### Sheets that contain magnesium: ionisation energy, mean nearest-neighbour distance and in-plane Young's modulus

The table below gives the ionisation energy, mean nearest-neighbour distance and in-plane Young's modulus of 8 sheets that contain magnesium, calculated with PBEsol in VASP.

| crystal | ionisation energy (eV) | mean nearest-neighbour distance (Å) | in-plane Young's modulus (N/m) |
|---|---|---|---|
| MgI2 | 6.380 | 2.9086 | 28.8 |
| Mg3Br5Cl | 7.347 | 2.5963 | 34.1 |
| Mg2Br3Cl | 6.644 | 2.5840 | 28.5 |
| MgIn2Se4 | 5.282 | 2.5730 | 67.9 |
| Mg3Br4Cl2 | 7.544 | 2.5728 | 34.7 |
| Mg2BrCl3 | 6.601 | 2.4758 | 31.1 |
| MgZnCl4 | 7.840 | 2.4606 | 37.7 |
| MgAl2S4 | 5.322 | 2.2629 | 109.2 |

Across these crystals, the in-plane Young's modulus and the ionisation energy vary without any clear relation to each other. The ionisation energy ranges from 5.282 eV for MgIn2Se4 to 7.840 eV for MgZnCl4.